Below are the maximum shift of a host atom, defect formation energy and outward shift of the neighbours of 9 point defects in crystals that contain antimony. None of these numbers comes from experiment. They were all calculated in VASP 6.6.1 at the PBEsol level.

| crystal | crystal structure | defect | max. shift of a host atom (Å) | defect formation energy (eV) | mean outward shift of neighbours (Å) |
|---|---|---|---|---|---|
| Li3Sb | Cu3Au type | Li-on-Sb antisite, cell of 32 atoms | 0.422 | -1.23 | 0.3 |
| Al4SbAs2P | I-4 | Sb-on-P antisite, cell of 32 atoms | 0.204 | 1.07 | 0.2 |
| CdCuSb | half-Heusler | Cd-on-Cu antisite, cell of 24 atoms | 0.141 | 0.70 | 0.1 |
| Al2SbAs | P3m1 | As-on-Al antisite (site 6 of 6), cell of 48 atoms | 0.129 | 1.36 | 0.1 |
| Na2Zn2SbAs | P4mm | Zn-on-Na antisite (9-fold site), cell of 24 atoms | 0.127 | 1.92 | 0.0 |
| NbFeSb | half-Heusler | Fe vacancy, cell of 23 atoms | 0.099 | 3.03 | -0.1 |
| BiSbTe3 | – | Sb-on-Te antisite (next to 3 Bi and 3 Sb), sheet, cell of 20 atoms | 0.162 | 1.13 | -0.1 |
| Sb2TeSe2 | – | Se vacancy, sheet, cell of 34 atoms | 0.096 | 1.36 | -0.1 |
| Al3In3Sb5As | Pm | As-on-Sb antisite (site 4 of 5), cell of 24 atoms | 0.144 | -0.30 | -0.1 |

Start with the extremes. The Li-on-Sb antisite in Li3Sb has the largest maximum shift of a host atom in the table, at 0.422 Å. The Se vacancy in Sb2TeSe2 has the smallest, at 0.096 Å. Now compare defect formation energy and maximum shift of a host atom. Crystals with a higher defect formation energy mostly have a smaller maximum shift of a host atom. This is a tendency, not a strict rule. Here is a case that breaks the rule. The Sb-on-P antisite in Al4SbAs2P has a defect formation energy of 1.07 eV, the As-on-Sb antisite in Al3In3Sb5As one of -0.30 eV. So the defect formation energy is higher for the Sb-on-P antisite in Al4SbAs2P. Its maximum shift of a host atom is 0.204 Å, though, and that is larger than 0.144 Å for the As-on-Sb antisite in Al3In3Sb5As.

The defects are neutral. Their energies are for atoms exchanged with the pure elements.